# Screening films with (11-20) faces that contain nitrogen by band gap, surface energy and density of states near the Fermi level

Here we give the band gap, surface energy and density of states near the Fermi level for 18 films with (11-20) faces that contain nitrogen. These are calculated values, obtained with r2SCAN in VASP 6.6.1.

```
crystal           crystal structure    film  band gap (eV)  surface energy (J/m²)  DOS within 0.2 eV of the Fermi level (states/eV per atom)
Hf2TiCN2(11-20)                P3m1   4.7 Å           0.00                  3.442                                                       0.48
Hf2CN(11-20)                   R-3m   8.1 Å           0.00                  3.416                                                       0.32
Ta2N(11-20)                   P-31m  10.5 Å           0.00                  3.373                                                       0.54
TaN(11-20)                  WC type   5.9 Å           0.00                  3.355                                                       0.54
Zr2CN(11-20)                   R-3m   4.9 Å           0.00                  3.317                                                       0.35
TiAlN2(11-20)                  R-3m   4.3 Å           0.00                  3.245                                                       0.55
TaNbN2(11-20)                 P-6m2   5.9 Å           0.00                  3.234                                                       0.58
NbN(11-20)                  WC type   8.8 Å           0.00                  3.198                                                       0.54
Ti4CN3(11-20)                  R-3m   7.5 Å           0.00                  3.168                                                       0.39
NbAlN2(11-20)                  R-3m   4.3 Å           0.00                  2.917                                                       0.30
ZrHfN2(11-20)                 P-6m2   4.7 Å           0.00                  2.644                                                       0.64
ZrTiN2(11-20)                 P-6m2   7.6 Å           0.00                  2.570                                                       0.45
WN(11-20)                   WC type   7.1 Å           0.00                  1.941                                                       0.49
Ta2CN(11-20)                   P3m1   4.8 Å           0.00                  1.561                                                       0.36
MgSc2N(11-20)              P6_3/mmc   8.0 Å           0.00                  1.385                                                       0.95
MgReN2(11-20)              P6_3/mmc   7.2 Å           0.00                  1.373                                                       0.51
ScCu2N2Cl(11-20)              P-6m2   4.8 Å           0.00                  0.705                                                       0.74
Ba2N(11-20)                    R-3m   7.9 Å           0.00                  0.238                                                       0.46
```

The density of states near the Fermi level and the surface energy appear to vary independently here. The surface energy ranges from 0.238 J/m² for Ba2N(11-20) to 3.442 J/m² for Hf2TiCN2(11-20).